# Formation energy and lattice parameter a of crystals of space group Fmm2 that contain chlorine

PBEsol calculations in GPAW 26.7.0 supply the formation energy and lattice parameter a for the 11 crystals of space group Fmm2 that contain chlorine of this table. The mean atomic mass is not a calculated result but follows from the formula.

```
crystal	formation energy (eV/atom)	a (Å)	mean atomic mass (u)
Na3As2PCl2	-0.70	9.179	40.1
Rb2KAsCl3F3	-2.01	8.893	44.8
LuYCl3F3	-3.15	8.477	53.4
Cs2Cu2Br3Cl3	-1.16	10.106	73.9
Zn4Cd2Hg2P4BrCl3	-0.41	8.156	74.9
Cs2Ga2Br3Cl3	-1.41	10.379	75.1
Rb2OsBr3Cl3	-1.15	10.086	78.6
Cs2Ag2Br3Cl3	-1.13	10.429	82.8
Cs2In2Br3Cl3	-1.44	10.850	84.2
Cs2Au2Br3Cl3	-1.07	10.720	100.6
Cs2Tl2Br3Cl3	-1.31	11.026	102.1
```

In this table, the mean atomic mass and the formation energy show no clear relation.